This entry covers 12 crystals of space group C222 that contain copper. Their minimum optical phonon frequency, lattice parameter a and density come from MACE-MPA-0 calculations run in MACE.

| crystal | min. optical phonon at Γ (cm⁻¹) | a (Å) | density (g/cm³) |
|---|---|---|---|
| Al8Cu3Ag | 65.1 | 5.0144 | 4.540 |
| CuAgSn8 | 15.5 | 6.6021 | 7.294 |
| CuAuSn8 | 19.4 | 6.5831 | 7.904 |
| Ti3Al4Co3Cu2 | -45.5 | 5.1101 | 5.610 |
| Al8CoCu3 | 74.2 | 4.9349 | 4.424 |
| Al8CoCu2Pt | 70.7 | 5.0312 | 5.527 |
| Al8Cu2PtRu | 66.9 | 5.1163 | 5.729 |
| Al8Cu2AgPt | 56.8 | 5.0968 | 5.585 |
| Al8Cu3Ru | 73.4 | 5.0672 | 4.641 |
| Nb3Al4Co3Cu2 | -67.8 | 5.2849 | 6.623 |
| CuSn8Sb | 15.1 | 6.7272 | 6.976 |
| Al8Cu2PtRh | 69.4 | 5.1093 | 5.753 |

Of all the crystals listed, CuSn8Sb comes out with the largest lattice parameter a (6.7272 Å), while Al8CoCu3 has the smallest (4.9349 Å). The lattice parameter a mostly rises along with the density. CuAuSn8 does not fit this tendency. Its density is higher than that of CuSn8Sb (7.904 g/cm³ against 6.976 g/cm³), yet its lattice parameter a is smaller (6.5831 Å against 6.7272 Å). The 3 crystals that contain tin have a mean lattice parameter a of 6.6375 Å, the others one of 5.0850 Å. A quick guide to reading the table: any frequency listed with a minus sign is really imaginary, and an imaginary frequency tells us the structure isn't stable in this form.